Substitution energy and distance to the site's neighbours of point defects in crystals that contain tellurium

The following table holds calculated substitution energy and distance to the site's neighbours for 13 point defects in crystals that contain tellurium. We run all calculations with PET-OMat-S in UPET 0.3.1.

| crystal | crystal structure | defect | substitution energy (eV) | mean distance to neighbours (Å) |
|---|---|---|---|---|
| Mg4TeO7 | F-43m | Al-doped, cell of 24 atoms | -1.41 | 1.782 |
| Ga2Ag2TeSe3 | Fmm2 | Zn-doped, cell of 32 atoms | 0.05 | 2.543 |
| GeSb2Te4 | R3m | P-doped, cell of 28 atoms | 0.57 | 2.664 |
| NbCoTe2 | – | Ni-doped, sheet, cell of 32 atoms | -0.33 | 2.677 |
| Zn5Te4S | R3m | Ga-doped, cell of 40 atoms | 0.71 | 2.716 |
| ZnTe | wurtzite | Ta-doped, cell of 36 atoms | 3.35 | 2.750 |
| CdHg2Te3 | P3m1 | Sb-doped, cell of 24 atoms | 0.91 | 2.770 |
| MnTe | NiAs type | Zn-doped, −3% biaxial strain in the (0001) plane, cell of 36 atoms | 0.01 | 2.816 |
| Zn3Cd2Te2S3 | R3m | Cl-doped, cell of 40 atoms | -0.39 | 2.831 |
| HfTe2 | Fd-3m | In-doped, cell of 48 atoms | 2.12 | 3.014 |
| SrTe | rock salt | As-doped, cell of 32 atoms | 1.76 | 3.171 |
| Bi3SbTe6 | – | Pb-doped, sheet, cell of 20 atoms | -0.01 | 3.238 |
| BiSbTe2Se | – | I-doped, sheet, cell of 20 atoms | 0.09 | 3.315 |

The distance to the site's neighbours does not follow the substitution energy in any clear way here. Ta-doped ZnTe shows the highest substitution energy in the table, at 3.35 eV, while Al-doped Mg4TeO7 has the lowest, at -1.41 eV.

We treat the defects as neutral and compute their energies for atom exchange with the pure elements.